Crystals that contain nitrogen: band gaps

We calculate the band gaps of 11 crystals that contain nitrogen. We use PBE+D3(BJ) and run the calculations in Quantum ESPRESSO. The table below shows the results. Before these calculations we relax all structures with PBE. The column of mean atomic mass needs no calculation. The formula determines it.

| crystal | structure | band gap (eV) | mean atomic mass (u) |
|---|---|---|---|
| MgSnN2 | P3m1 | 0.0 | 43 |
| In4As2PN | Cm | 0.0 | 82 |
| GaIn3N4 | P-43m | 0.0 | 59 |
| Sn3N4 | Fd-3m | 0.2 | 59 |
| Ga2InN3 | Cm | 0.6 | 49 |
| InAlN2 | Pmn2_1 | 1.0 | 42 |
| CsLaNF | R3m | 1.5 | 76 |
| Ge3N4 | P6_3/m | 1.9 | 39 |
| Si5GeN8 | R-3m | 2.4 | 23 |
| AlN | P6_3/mmc | 3.3 | 20 |
| MgSiN2 | R-3m | 4.2 | 20 |

As a rule, a higher mean atomic mass comes with a smaller band gap. The rule is a tendency, not a law. An exception is CsLaNF against MgSnN2. Its mean atomic mass is higher (76 u against 43 u), yet its band gap is larger (1.5 eV against 0.0 eV). The 4 crystals that contain indium have a mean band gap of 0.4 eV. The others have a mean of 1.9 eV.

As a rule, PBE+D3(BJ) underestimates band gaps compared with measurement.